Calculated band gap and effective hole mass for crystals that contain indium

This table holds band gap and effective hole mass of 12 crystals that contain indium. Each value is an SCAN+rVV10 result from VASP 6.6.1.

<table>
<tr><th>crystal</th><th>structure</th><th>band gap (eV)</th><th>hole mass (mₑ)</th></tr>
<tr><td>In3AsP2</td><td>P-4m2</td><td>0.62</td><td>0.109</td></tr>
<tr><td>In3AsP2</td><td>I-4m2</td><td>0.62</td><td>0.110</td></tr>
<tr><td>LiIn3Sb2Te2</td><td>P-4m2</td><td>0.38</td><td>0.116</td></tr>
<tr><td>AlGaIn4N6</td><td>P3m1</td><td>0.54</td><td>0.218</td></tr>
<tr><td>InB4Sb4P</td><td>I-4</td><td>0.86</td><td>0.229</td></tr>
<tr><td>AlGaInP3</td><td>P3m1</td><td>1.46</td><td>0.266</td></tr>
<tr><td>ScInSeS</td><td>R3m</td><td>0.63</td><td>0.326</td></tr>
<tr><td>InBiSe3</td><td>R3m</td><td>0.90</td><td>0.472</td></tr>
<tr><td>InAg2BSe4</td><td>I-4</td><td>0.88</td><td>0.654</td></tr>
<tr><td>InBiS3</td><td>R3m</td><td>1.35</td><td>0.724</td></tr>
<tr><td>Al2InSi3C3N3</td><td>P31m</td><td>3.35</td><td>0.747</td></tr>
<tr><td>MgGaInS4</td><td>R3m</td><td>1.23</td><td>1.153</td></tr>
</table>

Sorting by band gap brings out a trend. A larger band gap generally means a larger effective hole mass. AlGaInP3 and InAg2BSe4 go against this. AlGaInP3 has the larger band gap (1.46 eV against 0.88 eV), yet its effective hole mass is smaller: 0.266 mₑ against 0.654 mₑ. 3.35 eV for Al2InSi3C3N3 is the largest band gap listed. The smallest is 0.38 eV, for LiIn3Sb2Te2. Split the table into the 3 crystals that contain aluminium and the rest. The mean band gap is 1.78 eV in the first group and 0.83 eV in the second.